For 11 crystals that contain oxygen, the following table gives the volume per atom and effective electron mass as calculated with HSE06 in VASP 6.6.1.

```
crystal    structure  volume per atom (Å³)  electron mass (mₑ)
HfO2          Pca2_1                10.939                 1.7
Al3InO4         Amm2                13.972                 0.9
Si3SnO8        P-4m2                19.266                 0.7
SrCaO2         P-3m1                15.517                 0.6
Ge2Bi2O7       Fd-3m                11.843                 0.5
Ca2ScTaO6      Fm-3m                12.855                 0.5
SiSn3O8        P-4m2                25.053                 0.4
MgSiO3          Cmcm                 8.079                 0.4
ScAlGa2O6         R3                 9.882                 0.4
Al2Ag2SO3         C2                14.732                 0.3
AlIn3O4         Amm2                16.736                 0.2
```

No crystal here goes above the volume per atom of SiSn3O8, which is 25.053 Å³, or below that of MgSiO3, which is 8.079 Å³. Sorting by effective electron mass leaves the volume per atom scattered without a clear pattern. The 3 crystals that contain silicon have a mean volume per atom of 17.466 Å³. The others average 13.309 Å³. Not all of these crystals are known to be makeable. Calculations like these cannot show that, and some of the crystals exist only on paper.